## Computed density, Young's modulus, longitudinal speed of sound and elastic constant C13 of crystals of space group R-3m

All values in the table below are results of calculations with MACE-MPA-0 in MACE. They give the density, Young's modulus, longitudinal speed of sound and elastic constant C13 of 10 crystals of space group R-3m.

| crystal | density (g/cm³) | Young's modulus (GPa) | longitudinal speed of sound (km/s) | C13 (GPa) |
|---|---|---|---|---|
| Li6ZnCd | 2.570 | 24 | 3.466 | 3.1 |
| MnCuS2 | 4.545 | 81 | 4.806 | 49.1 |
| KSbO2 | 4.622 | 84 | 4.979 | 38.6 |
| Sn2SO3 | 5.142 | 86 | 4.609 | 38.7 |
| CoPtSi4 | 6.936 | 119 | 5.652 | 141.6 |
| GaIn3Cd2O8 | 6.598 | 125 | 5.410 | 86.2 |
| MnFe2Co | 8.392 | 128 | 4.870 | 50.6 |
| CoNiSi2Ge2 | 6.166 | 134 | 5.899 | 112.4 |
| NbCrN2 | 7.401 | 225 | 7.219 | 223.0 |
| Zr5C2O3 | 6.887 | 228 | 7.007 | 160.4 |

With respect to the longitudinal speed of sound, the extremes are NbCrN2 at 7.219 km/s and Li6ZnCd at 3.466 km/s. A higher longitudinal speed of sound goes, as a rule, with a higher elastic constant C13. A counterexample is provided by KSbO2 and MnCuS2. The longitudinal speed of sound is 4.979 km/s for KSbO2 and 4.806 km/s for MnCuS2, so that of KSbO2 is higher. The elastic constant C13 is 38.6 GPa for KSbO2 and 49.1 GPa for MnCuS2, so that of KSbO2 is lower.